Table of maximum zone-centre phonon frequency without LO shift, mean nearest-neighbour distance, density and minimum optical phonon frequency: crystals of four elements

For 12 crystals of four elements, the maximum zone-centre phonon frequency without LO shift, mean nearest-neighbour distance, density and minimum optical phonon frequency below were computed with GFN1-xTB using tblite.

```
crystal      structure  max. phonon at Γ, no LO shift (cm⁻¹)  mean nearest-neighbour distance (Å)  density (g/cm³)  min. optical phonon at Γ (cm⁻¹)
In4SbAs2P           Cm                                 331.0                                 2.62            5.568                           −32.21
Al5GaAs3P3        P3m1                                 430.7                                 2.40            3.329                            38.87
Al3Ga3As4P2         Cm                                 386.5                                 2.41            4.025                            50.76
Ga5SbAs2P4          Cm                                 355.8                                 2.43            4.423                            39.87
Si3Ge4Sn2C        Imm2                                 460.9                                 2.37            4.784                           −49.84
W2Mo2TeS7         P3m1                                 447.8                                 2.45            7.251                            15.57
AlB3As3N          P3m1                                 832.9                                 1.95            4.670                          −330.36
VWMo2S8           Pmm2                                 432.6                                 2.40            5.631                            18.26
Ga2InAsP2        I-4m2                                 337.2                                 2.45            4.577                            61.41
Al3Ga2As3P2        R3m                                 415.1                                 2.41            3.799                            39.20
Ga2InBAs4           Pm                                 565.7                                 2.28            5.537                           −71.48
Al3BAs2P2         Pmm2                                 563.9                                 2.28            3.302                            54.06
```

At the extremes of mean nearest-neighbour distance stand In4SbAs2P with 2.62 Å and AlB3As3N with 1.95 Å. Broadly, mean nearest-neighbour distance and maximum zone-centre phonon frequency without LO shift run opposite, so a larger mean nearest-neighbour distance usually means a lower maximum zone-centre phonon frequency without LO shift. Compare W2Mo2TeS7 and Al3Ga3As4P2: the mean nearest-neighbour distance is 2.45 Å against 2.41 Å, so larger for W2Mo2TeS7, but the maximum zone-centre phonon frequency without LO shift of W2Mo2TeS7, 447.8 cm⁻¹, is higher than the 386.5 cm⁻¹ of Al3Ga3As4P2. Imaginary phonon frequencies appear in the table with a negative sign. Where they occur, the structure is not stable in this form. Not all of these crystals need be makeable: such calculations do not show this, and some exist only on paper.